## Computed surface energy, ionisation energy, band gap and electron affinity for a set of films with (001) faces that contain oxygen

The data set covers 16 films with (001) faces that contain oxygen. For each of them the surface energy, ionisation energy, band gap and electron affinity were calculated in the unnamed plane-wave code with HSE06, and the results are listed in the table.

```
crystal	crystal structure	film	surface energy (J/m²)	ionisation energy (eV)	band gap (eV)	electron affinity (eV)
CuWO4(001)	P2/c	7.5 Å	0.798	9.07	3.0	6.112
Nb2Cu3O8(001)	P-1	11.5 Å	0.840	8.67	3.0	5.659
ZnGeO3(001)	Pnma	10.0 Å	1.238	8.07	3.1	4.917
Ag2SeO4(001)	Fddd	12.5 Å	0.284	7.45	2.6	4.870
ScVO4(001)	I4_1/a	7.9 Å	0.524	8.90	4.0	4.861
Bi2SO2(001)	Pnnm	5.7 Å	0.774	5.43	1.0	4.454
LaBiO4(001)	C2/c	10.3 Å	0.974	6.68	2.3	4.403
NbGaO4(001)	P2/c	7.4 Å	1.347	7.79	4.3	3.516
TaGaO4(001)	P2/c	12.4 Å	1.470	7.95	4.6	3.302
Ba2CuP2O8(001)	C2/m	13.2 Å	0.328	6.66	3.6	3.020
Ag2SO3(001)	P2_1/c	4.7 Å	0.207	6.52	3.6	2.911
SrCoGe2O6(001)	C2/c	10.5 Å	0.876	6.22	3.7	2.494
GaBiO3(001)	Pcca	14.9 Å	1.366	5.42	3.0	2.416
Sr3SiO(001)	Pnma	3.5 Å	0.677	2.66	0.4	2.213
Mg4VO5(001)	I4/m	4.2 Å	1.010	2.97	1.5	1.502
Li2O(001)	Pnma	11.7 Å	0.620	4.74	3.9	0.844
```

Among the crystals listed, the highest ionisation energy belongs to CuWO4(001) (9.07 eV) and the lowest ionisation energy to Sr3SiO(001) (2.66 eV). In general, the ionisation energy follows the electron affinity: where the electron affinity is larger, the ionisation energy is usually higher too. An example that runs the other way is Bi2SO2(001), whose electron affinity of 4.454 eV is larger than the 3.302 eV of TaGaO4(001), while its ionisation energy, 5.43 eV, is lower than the 7.95 eV found for TaGaO4(001). The mean ionisation energy is 8.13 eV among the 3 crystals that contain copper and 6.22 eV among the rest.